Using VASP at the PBEsol level, the density of states near the Fermi level and work function were computed for 13 films that contain molybdenum, and the table below reports them.

```
crystal,crystal structure,film,DOS within 0.2 eV of the Fermi level (states/eV per atom),work function (eV)
MoSi2C3(010),Imm2,14.4 Å,0.38,5.216
Co2Ni3Mo5(101),–,"11 Å, Co at the surface",1.04,5.099
WMo2(110),–,"9 Å, Mo at the surface",0.84,4.784
TaW2Mo(001),C2/c,6.8 Å,0.97,4.783
Fe7Mo2(001),–,"13 Å, Mo at the surface",1.02,4.781
Co2NiMo2Si4(11-20),P3m1,7.5 Å,0.71,4.729
WMoSi4(100),C2/m,15.6 Å,0.30,4.532
TiMoSi2Ge2(100),C2,8.4 Å,0.56,4.442
TiNbMo2(010),Imm2,4.4 Å,1.29,4.429
Ti3Mo2N5(11-20),–,"7 Å, Mo at the surface",0.67,4.424
Nb3Mo4(110),C2/m,13.1 Å,0.75,4.356
TiMo3CN(010),Imm2,6.4 Å,0.65,4.227
MoN(11-20),WC type,4.3 Å,0.72,4.157
```

The largest work function in this set belongs to MoSi2C3(010) (5.216 eV), and the smallest work function belongs to MoN(11-20) (4.157 eV). The values for density of states near the Fermi level and work function appear unrelated in this table. For the 3 entries that contain nitrogen, the work function averages 4.269 eV, compared with 4.715 eV for all other entries.